Computed net spin moment per atom, density of states near the Fermi level, mean nearest-neighbour distance and work function for films with (111) faces

For 16 films with (111) faces, the table gives net spin moment per atom, density of states near the Fermi level, mean nearest-neighbour distance and work function as calculated with PBE in VASP.

```
crystal         crystal structure                     film  net moment per atom (μB)  DOS within 0.2 eV of the Fermi level (states/eV per atom)  mean nearest-neighbour distance (Å)  work function (eV)
VNi2Cu3(111)                    –   13 Å, V at the surface                     0.352                                                      0.809                               2.3575                 4.1
FeNi3(111)             Cu3Au type                   10.2 Å                     1.228                                                      0.862                               2.4672                 5.0
TaNi2Cu3(111)                   –  13 Å, Ta at the surface                     0.145                                                      0.867                               2.3761                 3.9
Co3Cu(111)             Cu3Au type                    4.1 Å                     1.328                                                      0.890                               2.3996                 5.0
GaNi3(111)             Cu3Au type                    8.3 Å                     0.212                                                      0.986                               2.4919                 4.8
Fe2Co3Ni3(111)                  –   8 Å, Co at the surface                     1.585                                                      1.006                               2.4546                 5.0
Co5Pt2(111)                     –  14 Å, Pt at the surface                     1.272                                                      1.059                               2.4720                 5.3
Fe(111)                         –   8 Å, Fe at the surface                     2.503                                                      1.099                               2.3811                 3.8
Co2Ru3(111)                     –  11 Å, Co at the surface                     0.710                                                      1.205                               2.5652                 4.7
Co(111)                     Fd-3m                    9.4 Å                     1.744                                                      1.226                               2.3803                 5.0
Ni3Au2(111)                     –  10 Å, Au at the surface                     0.346                                                      1.231                               2.4743                 5.0
Co5Ni2(111)                     –  14 Å, Ni at the surface                     1.368                                                      1.247                               2.4720                 4.9
Co3Ru2(111)                     –  10 Å, Ru at the surface                     0.789                                                      1.411                               2.4427                 5.2
CoRu(111)                       –   8 Å, Ru at the surface                     0.718                                                      1.672                               2.4930                 5.2
Ni3Pt(111)                      –   8 Å, Pt at the surface                     0.644                                                      1.702                               2.5425                 5.2
Ni(111)                       fcc                    8.1 Å                     0.666                                                      1.812                               2.4660                 5.1
```

In this table the mean nearest-neighbour distance and the net spin moment per atom show no clear relation. At the top of the range, Fe(111) reaches a net spin moment per atom of 2.503 μB. At the bottom stands TaNi2Cu3(111) with 0.145 μB. A clear contrast appears between TaNi2Cu3(111) and Fe(111): nearly equal in mean nearest-neighbour distance (2.3761 Å, 2.3811 Å), they differ in net spin moment per atom (0.145 μB, 2.503 μB).